The table below lists the lattice parameter a, maximum zone-centre phonon frequency without LO shift and minimum optical phonon frequency of 8 crystals of space group R32 that contain sulfur, calculated with PBEsol in VASP 6.6.1.

| crystal | a (Å) | max. phonon at Γ, no LO shift (cm⁻¹) | min. optical phonon at Γ (cm⁻¹) |
|---|---|---|---|
| Mg3S2 | 6.08 | 283.3 | 44.2 |
| V3S2 | 5.10 | 457.9 | 175.8 |
| Ag3SBr | 6.77 | 290.8 | -48.7 |
| LaYAl2S6 | 6.67 | 393.7 | -106.7 |
| GaInS3 | 6.36 | 348.2 | 64.8 |
| Ni3S2 | 5.64 | 368.0 | 193.8 |
| AlGaS3 | 6.08 | 394.6 | 99.7 |
| CdSnS3 | 6.60 | 326.4 | 47.1 |

- Of all entries, Ag3SBr had the largest lattice parameter a (6.77 Å) and V3S2 the smallest (5.10 Å).
- Crystals with a higher minimum optical phonon frequency generally had a smaller lattice parameter a.
- The trend did not hold for GaInS3 compared with Mg3S2. Although GaInS3 had the higher minimum optical phonon frequency (64.8 cm⁻¹ versus 44.2 cm⁻¹), its lattice parameter a (6.36 Å) was larger than that of Mg3S2 (6.08 Å).

Imaginary phonon frequencies were entered in the table as negative values. Each of these meant that the structure was not stable in the form that was computed.